### Mean nearest-neighbour distance and surface energy for a set of films that contain phosphorus

Calculations with PET-OMAD-S in UPET 0.3.1 provided the mean nearest-neighbour distance and surface energy of the 11 films that contain phosphorus in the table.

| crystal | crystal structure | film | mean nearest-neighbour distance (Å) | surface energy (J/m²) |
|---|---|---|---|---|
| BP(10-10) | wurtzite | 11.0 Å | 1.91 | 1.7 |
| Mg3PN(100) | Pnma | 11.8 Å | 2.17 | 1.1 |
| Al3GaPN3(11-20) | P3m1 | 8.3 Å | 1.92 | 1.1 |
| Al4GaAs2P3(11-20) | R3m | 3.9 Å | 2.33 | 0.7 |
| Al3In2As3P2(11-20) | R3m | 6.1 Å | 2.44 | 0.7 |
| Al3As2P(11-20) | P3m1 | 4.0 Å | 2.36 | 0.7 |
| AlInP2(11-20) | P3m1 | 8.0 Å | 2.38 | 0.7 |
| In3P2N(11-20) | P3m1 | 5.9 Å | 2.32 | 0.7 |
| Ga2InAs2P(100) | Imm2 | 8.1 Å | 2.41 | 0.7 |
| Al3Sb2P(100) | I-4m2 | 8.5 Å | 2.50 | 0.7 |
| GeSnPCl(11-20) | R3m | 7.8 Å | 2.51 | 0.4 |

A larger mean nearest-neighbour distance is mostly accompanied by a lower surface energy in this table. The mean nearest-neighbour distance ranges from 1.91 Å for BP(10-10) to 2.51 Å for GeSnPCl(11-20).